This exercise uses 10 crystals of space group Fd-3m. Their mean nearest-neighbour distance, shear modulus and Debye temperature come from calculations with PET-OMat-S in UPET. Unlike the other values, the mean atomic mass follows directly from the formula.

| crystal | mean atomic mass (u) | mean nearest-neighbour distance (Å) | shear modulus (GPa) | elastic Debye temperature (K) |
|---|---|---|---|---|
| YScN2 | 40.5 | 2.3376 | 127 | 693.37 |
| NbCrN2 | 43.2 | 2.1049 | 110 | 606.23 |
| Al2Si2O7 | 20.2 | 1.8174 | 86 | 767.16 |
| RbRe2O6 | 61.5 | 2.0791 | 76 | 448.89 |
| CoCu | 61.2 | 2.5188 | 71 | 416.37 |
| La2V2O7 | 44.7 | 2.0699 | 66 | 483.91 |
| Zn2Re2O7 | 55.9 | 2.0079 | 64 | 417.59 |
| CsAlO2 | 48.0 | 2.1830 | 46 | 404.69 |
| RbAlO2 | 36.1 | 2.1583 | 42 | 444.54 |
| FeNiO2 | 36.6 | 2.1406 | 35 | 377.49 |

There is a trend. A higher Debye temperature tends to go with a higher shear modulus. RbAlO2 has a higher Debye temperature than CoCu (444.54 K against 416.37 K). Yet its shear modulus is lower: 42 GPa against 71 GPa. 7 crystals in the table contain oxygen. Their mean shear modulus is 59 GPa. The other crystals have a mean shear modulus of 103 GPa. Of all the crystals, YScN2 has the highest shear modulus. It is 127 GPa. At the other end stands FeNiO2, with 35 GPa.